We calculate the mean nearest-neighbour distance, density and density of states near the Fermi level of 14 crystals that contain tungsten. We use optB88-vdW and run the calculations in CP2K. The table below shows the results. We cannot tell from these calculations whether all the crystals can be made. Some of them are so far only on paper.

```
crystal,mean nearest-neighbour distance (Å),density (g/cm³),DOS within 0.2 eV of the Fermi level (states/eV per atom)
W2C (Pnnm),2.121,16.7,0.52
TiWTe2S2 (P-6m2),2.622,6.7,0.61
TiAlWC (P-3m1),2.285,8.3,0.36
NbWTe4 (P-6m2),2.803,7.8,0.55
TaCrWC (P-3m1),2.286,13.5,0.83
Nb3W2Mo (P3m1),2.792,12.1,0.61
W2O5 (Cmmm),1.904,8.2,0.26
PtWSe4 (P2/m),2.561,8.4,0.54
Ir3W (P6_3/mmc),2.729,21.4,0.56
WSiC2 (P3m1),1.941,8.3,0.27
WMoC (I4_1md),2.086,13.0,0.41
TaWTe2Se2 (P-6m2),2.696,8.6,0.53
TiW3 (Ama2),2.603,15.3,0.91
Nb2W2C3 (I4/mmm),2.143,11.6,0.52
```

- The mean nearest-neighbour distance ranges from 1.904 Å for W2O5 to 2.803 Å for NbWTe4.
- The table shows a trend. The density of states near the Fermi level is usually higher in crystals whose mean nearest-neighbour distance is larger.
- TiW3 has a mean nearest-neighbour distance of 2.603 Å and a density of states near the Fermi level of 0.91 states/eV per atom. NbWTe4 has a larger mean nearest-neighbour distance, 2.803 Å. Its density of states near the Fermi level, 0.55 states/eV per atom, is nonetheless lower. This pair goes against the trend.
- TiAlWC and TaCrWC have nearly the same mean nearest-neighbour distance, 2.285 Å and 2.286 Å. Their density of states near the Fermi level differs clearly: 0.36 states/eV per atom against 0.83 states/eV per atom.